**Table of distance to the site's neighbours, substitution energy and change in volume per atom for gallium-doped crystals**

Calculations with MACE-MPA-0 in MACE 0.3.16 yield the distance to the site's neighbours, substitution energy and change in volume per atom of the 17 gallium-doped crystals in the table.

```
crystal,crystal structure,defect,mean distance to neighbours (Å),substitution energy (eV),change in volume (%)
Ti3Sn,P6_3/mmc,"Ga-doped, cell of 24 atoms",2.8758,0.0,-1.440
Zn5In,R32,"Ga-doped, cell of 24 atoms",2.8463,0.1,1.182
InAgSe2,R-3m,"Ga-doped, cell of 28 atoms",2.6978,0.3,-1.308
Co3RhSi4,R3,"Ga-doped, cell of 32 atoms",2.6332,0.5,0.734
ThTc2Si2,I4/mmm,"Ga-doped, +1.6% biaxial strain in the (001) plane, cell of 25 atoms",2.5404,1.1,0.970
KMgAs,P6_3mc,"Ga-doped, cell of 24 atoms",2.4984,0.3,-0.646
LaRhSi,P2_13,"Ga-doped, cell of 24 atoms",2.4516,0.7,0.615
CoSi2,I4/mmm,"Ga-doped, +1% biaxial strain in the (001) plane, cell of 24 atoms",2.3958,0.5,0.744
MgZnCd2S4,P3m1,"Ga-doped, cell of 32 atoms",2.3930,0.6,0.324
Si3Ge,R-3m,"Ga-doped, cell of 32 atoms",2.3881,0.3,0.295
Zn4SeS3,P-43m,"Ga-doped, cell of 32 atoms",2.3658,0.6,-0.426
ZnS,P6_3mc,"Ga-doped, +1.6% biaxial strain in the (0001) plane, cell of 32 atoms",2.3333,0.5,-0.227
ZrO2,P2_1/c,"Ga-doped, cell of 24 atoms",2.1990,6.6,-0.067
Hf3Si3N8,C2,"Ga-doped, cell of 28 atoms",2.0450,1.2,2.649
SiC,zinc blende,"Ga-doped, cell of 32 atoms",2.0210,1.5,1.271
CaCuH3,cubic perovskite,"Ga-doped, cell of 40 atoms",1.8955,1.9,1.955
SiO2,P4_12_12,"Ga-doped, cell of 24 atoms",1.8311,4.7,3.897
```

At the extremes of distance to the site's neighbours stand Ga-doped Ti3Sn with 2.8758 Å and Ga-doped SiO2 with 1.8311 Å. Where the distance to the site's neighbours is larger, the substitution energy is mostly lower. An exception is Ga-doped ThTc2Si2: its distance to the site's neighbours is larger than that of Ga-doped Si3Ge (2.5404 Å against 2.3881 Å), yet its substitution energy is higher (1.1 eV against 0.3 eV).